Work function and density of states near the Fermi level for a set of films with (110) faces that contain palladium

The work function and density of states near the Fermi level listed here for 12 films with (110) faces that contain palladium are calculated values. We obtained them with r2SCAN in the unnamed plane-wave code. The crystal structures were relaxed beforehand with a different method, PBEsol.

```
crystal          crystal structure                    film  work function (eV)  DOS within 0.2 eV of the Fermi level (states/eV per atom)
Mn2NiPd(110)                     –  8 Å, Mn at the surface               4.530                                                       0.54
MnCoNiPd(110)                 Pmm2                   8.5 Å               4.618                                                       0.63
Ni5Cu2Pd3(110)                   –  9 Å, Cu at the surface               4.687                                                       1.12
Pd(110)                        fcc                  11.0 Å               4.740                                                       2.03
Ag3Au11Pd4(110)                  –  8 Å, Pd at the surface               4.755                                                       0.33
CoNiPd2(110)                     –  8 Å, Co at the surface               4.762                                                       1.13
NiCuPd2(110)                     –  8 Å, Cu at the surface               4.801                                                       0.95
Ni3Pd(110)                    Pmmm                   8.3 Å               4.850                                                       1.09
NiPd(110)                        –  8 Å, Ni at the surface               4.863                                                       1.20
PdSe2(110)                    Pa-3                   9.0 Å               4.974                                                       0.52
CoPd(110)                     Pmmm                   4.2 Å               4.989                                                       0.76
Ni6PdPt(110)                     –  8 Å, Pt at the surface               5.019                                                       1.02
```

The work function ranges from 4.530 eV for Mn2NiPd(110) to 5.019 eV for Ni6PdPt(110). Knowing the work function of a crystal in this table tells you little about its density of states near the Fermi level. Pd(110) (4.740 eV) and Ag3Au11Pd4(110) (4.755 eV) are close in work function, but their densities of states near the Fermi level differ clearly, at 2.03 states/eV per atom and 0.33 states/eV per atom.